### Maximum shift of a host atom and maximum gap near the Fermi level of point defects in crystals that contain bismuth

The maximum shift of a host atom and maximum gap near the Fermi level given here for 17 point defects in crystals that contain bismuth are results of PBEsol calculations carried out with VASP.

```
crystal      crystal structure                                                                         defect  max. shift of a host atom (Å)  max. gap near the Fermi level (eV)
InBiSe3                      –                    Se vacancy (next to 2 Bi and 1 In), sheet, cell of 19 atoms                          0.352                                0.33
TlBiSe2                   R-3m  Tl-on-Se antisite, +1.2% biaxial strain in the (0001) plane, cell of 28 atoms                          0.144                                0.30
NaBiS2                    R-3m                                            Na-on-Bi antisite, cell of 28 atoms                          0.113                                1.77
InBiO3                     R32                                                   In vacancy, cell of 29 atoms                          0.453                                1.01
In3BiO6                     R3                                     In vacancy (site 3 of 3), cell of 29 atoms                          0.382                                0.99
BiSbTe3                      –             Sb-on-Te antisite (next to 3 Bi and 3 Sb), sheet, cell of 20 atoms                          0.162                                0.60
CaMg2Bi2                 P-3m1                                            Mg-on-Ca antisite, cell of 30 atoms                          0.090                                0.22
Li2NbBiO6                   R3                                            Li-on-Nb antisite, cell of 40 atoms                          0.512                                0.77
BiSb3Te2Se4                  –                              Se vacancy (site 3 of 4), sheet, cell of 19 atoms                          0.144                                0.42
Bi2SeO2                 I4/mmm                                              Se interstitial, cell of 26 atoms                          1.102                                0.69
AgBiS2                    R-3m                                                   Ag vacancy, cell of 27 atoms                          0.193                                0.57
BiSbTeSe2                    –                    Se vacancy (next to 2 Bi and 1 Sb), sheet, cell of 19 atoms                          0.163                                0.38
TlBiS2                    R-3m                                                   Tl vacancy, cell of 27 atoms                          0.064                                0.38
Bi2Sb2Te5Se                  –                      Te-on-Sb antisite (next to 6 Te), sheet, cell of 20 atoms                          0.350                                0.30
ScBiSb2Te6                   –                              Te vacancy (site 2 of 6), sheet, cell of 19 atoms                          0.241                                0.25
NaBiF6                   Fm-3m                                                   Na vacancy, cell of 31 atoms                          0.011                                2.86
Sc3BiO6                     R3                                     Sc vacancy (site 1 of 3), cell of 39 atoms                          0.392                                1.97
```

A maximum gap near the Fermi level of 2.86 eV is calculated for the Na vacancy in NaBiF6, the largest value in the table. The smallest, 0.22 eV, belongs to the Mg-on-Ca antisite in CaMg2Bi2. The maximum gap near the Fermi level and the maximum shift of a host atom do not appear to be related in any clear way here.